# Calculated density of states near the Fermi level and work function of films with (010) faces that contain molybdenum

The table lists the density of states near the Fermi level and work function of 14 films with (010) faces that contain molybdenum, calculated with LDA in VASP 6.6.1. Before these calculations, the structures had been relaxed using PBEsol.

```
crystal,crystal structure,film,DOS within 0.2 eV of the Fermi level (states/eV per atom),work function (eV)
MoCS(010),Cmc2_1,20.2 Å,0.41,5.08
WMo2(010),Fmmm,8.9 Å,0.92,4.99
WMo3(010),Immm,6.7 Å,0.98,4.97
Ti2Cr3Mo5(010),–,"11 Å, Ti at the surface",0.88,4.97
WMo(010),Cmmm,13.4 Å,0.70,4.97
V2Cr3Mo5(010),–,"11 Å, V at the surface",0.89,4.93
TiNbMo2(010),–,"9 Å, Nb at the surface",0.96,4.93
TiMo(010),–,"9 Å, Ti at the surface",1.13,4.86
CrMo(010),–,"11 Å, Cr at the surface",0.98,4.84
NbMo(010),Cmmm,9.1 Å,0.90,4.73
TiMo2(010),P2_1/m,11.0 Å,1.02,4.72
WMoSi3Ge(010),Amm2,9.1 Å,0.49,4.57
TiCuMo2(010),–,"9 Å, Cu at the surface",1.09,4.56
ZrTiMo2C4(010),C2/m,4.6 Å,0.43,4.31
```

Of the crystals listed, TiMo(010) has the highest density of states near the Fermi level (1.13 states/eV per atom) and MoCS(010) the lowest (0.41 states/eV per atom). The density of states near the Fermi level shows no obvious dependence on the work function across the table.